### Density of states near the Fermi level and mean nearest-neighbour distance across a set of films that contain calcium

The table below lists the density of states near the Fermi level and mean nearest-neighbour distance of 10 films that contain calcium, all calculated with PBEsol in VASP.

```json
[
  {"crystal": "SrCaMg4(10-10)", "crystal structure": "P6_3mc", "film": "11.0 Å", "DOS within 0.2 eV of the Fermi level (states/eV per atom)": 0.87, "mean nearest-neighbour distance (Å)": 3.2548},
  {"crystal": "Ca2MgHg(110)", "crystal structure": "–", "film": "10 Å, Mg at the surface", "DOS within 0.2 eV of the Fermi level (states/eV per atom)": 0.81, "mean nearest-neighbour distance (Å)": 3.1803},
  {"crystal": "CaIn2(11-20)", "crystal structure": "P6_3/mmc", "film": "4.9 Å", "DOS within 0.2 eV of the Fermi level (states/eV per atom)": 0.80, "mean nearest-neighbour distance (Å)": 3.0179},
  {"crystal": "CaMg2(10-10)", "crystal structure": "P6_3/mmc", "film": "16.1 Å", "DOS within 0.2 eV of the Fermi level (states/eV per atom)": 0.76, "mean nearest-neighbour distance (Å)": 3.2129},
  {"crystal": "Ca2AgGe(010)", "crystal structure": "Amm2", "film": "5.8 Å", "DOS within 0.2 eV of the Fermi level (states/eV per atom)": 0.69, "mean nearest-neighbour distance (Å)": 2.8528},
  {"crystal": "Ca2ZnAg(010)", "crystal structure": "Amm2", "film": "4.0 Å", "DOS within 0.2 eV of the Fermi level (states/eV per atom)": 0.69, "mean nearest-neighbour distance (Å)": 2.8188},
  {"crystal": "CaNi2Si2(100)", "crystal structure": "I4/mmm", "film": "5.9 Å", "DOS within 0.2 eV of the Fermi level (states/eV per atom)": 0.53, "mean nearest-neighbour distance (Å)": 2.3756},
  {"crystal": "CaNi2P2(100)", "crystal structure": "I4/mmm", "film": "5.8 Å", "DOS within 0.2 eV of the Fermi level (states/eV per atom)": 0.46, "mean nearest-neighbour distance (Å)": 2.3366},
  {"crystal": "SrCaN(110)", "crystal structure": "P2/m", "film": "6.3 Å", "DOS within 0.2 eV of the Fermi level (states/eV per atom)": 0.42, "mean nearest-neighbour distance (Å)": 2.3491},
  {"crystal": "CaCdPb(10-10)", "crystal structure": "P-62m", "film": "13.3 Å", "DOS within 0.2 eV of the Fermi level (states/eV per atom)": 0.39, "mean nearest-neighbour distance (Å)": 3.0621}
]
```

Crystals with a higher density of states near the Fermi level mostly have a larger mean nearest-neighbour distance as well, although this is a tendency rather than a strict rule. Compare Ca2ZnAg(010) with CaCdPb(10-10). Although Ca2ZnAg(010) has the higher density of states near the Fermi level of the two (0.69 states/eV per atom against 0.39 states/eV per atom), its mean nearest-neighbour distance of 2.8188 Å is smaller than the 3.0621 Å of CaCdPb(10-10). No crystal in the table exceeds SrCaMg4(10-10) in density of states near the Fermi level (0.87 states/eV per atom), and none falls below CaCdPb(10-10) (0.39 states/eV per atom). If we take only the 3 crystals that contain magnesium, we find a mean density of states near the Fermi level of 0.81 states/eV per atom, compared with 0.57 states/eV per atom for all others.